### Computed Poisson's ratio, bulk modulus and density of crystals that contain gold

The table below lists Poisson's ratio, bulk modulus and density for 9 crystals that contain gold. All values were calculated with PET-OMAD-S in UPET 0.3.1.

| crystal | structure | Poisson's ratio | bulk modulus (GPa) | density (g/cm³) |
|---|---|---|---|---|
| MgAlAu2 | P6_3/mmc | 0.32 | 105.40 | 10.5 |
| LiYAuP2 | Pmmm | 0.32 | 93.55 | 7.1 |
| NiAu2O4 | I4_1/a | 0.34 | 150.29 | 10.6 |
| CuAuSnBi | P3m1 | 0.36 | 79.62 | 11.3 |
| InAu2Sn | P-3m1 | 0.38 | 84.51 | 11.8 |
| AlAgAu | R3m | 0.40 | 109.40 | 11.2 |
| InAgAu2 | P3m1 | 0.40 | 109.22 | 14.1 |
| Cu3Au2Sn | C2 | 0.41 | 129.89 | 13.0 |
| AlAu3 | Cu3Au type | 0.47 | 144.35 | 15.6 |

Crystals with a higher density mostly have a higher Poisson's ratio as well. InAu2Sn and AlAgAu do not fit. With 11.8 g/cm³ against 11.2 g/cm³, InAu2Sn has the higher density. Its Poisson's ratio, 0.38, is nonetheless lower than that of AlAgAu, 0.40.